### Outward shift of the neighbours, defect formation energy and maximum shift of a host atom of point defects in crystals that contain silicon

Using UPET at the PET-OMAD-S level, we obtain the outward shift of the neighbours, defect formation energy and maximum shift of a host atom for 10 point defects in crystals that contain silicon. The table below summarizes them.

```
crystal,crystal structure,defect,mean outward shift of neighbours (Å),defect formation energy (eV),max. shift of a host atom (Å)
Si4GeSn5,R3m,"Si vacancy (next to 3 Ge and 1 Sn), cell of 29 atoms",-0.46,-0.5,1.939
SiGe4Sn3,P3m1,"Ge vacancy (site 2 of 4), cell of 31 atoms",-0.51,1.8,1.851
Si10GeC,Cm,"Si vacancy (site 3 of 10), cell of 35 atoms",-0.48,2.4,1.280
Si9Ge,Cm,"Si vacancy (site 5 of 9), cell of 29 atoms",-0.45,3.0,1.010
Zr2WSi2,P4/mbm,"Zr vacancy, cell of 29 atoms",-0.15,4.2,0.267
WSi2,P6_222,"Si vacancy, cell of 26 atoms",-0.03,1.1,0.160
Zr2TaCo2Si3,Cmc2_1,"Ta vacancy, cell of 47 atoms",-0.03,3.1,0.155
Si4Ge5Sn,Imm2,"Sn-on-Ge antisite (site 1 of 5), cell of 30 atoms",0.13,0.3,0.130
HfSi,Pnma,"Si vacancy, cell of 31 atoms",-0.03,2.2,0.103
MgIr2Si,Heusler,"Mg-on-Si antisite, cell of 32 atoms",0.08,0.1,0.079
```

The Zr vacancy in Zr2WSi2 shows the highest defect formation energy in the table (4.2 eV), while the Si vacancy in Si4GeSn5 shows the lowest (-0.5 eV). The outward shift of the neighbours does not follow the defect formation energy in any evident way here. Averaged over the 3 crystals that contain tin, the defect formation energy is 0.5 eV. For the rest of the table it is 2.3 eV. Each defect is neutral, and its energy counts atoms as exchanged with the pure elements.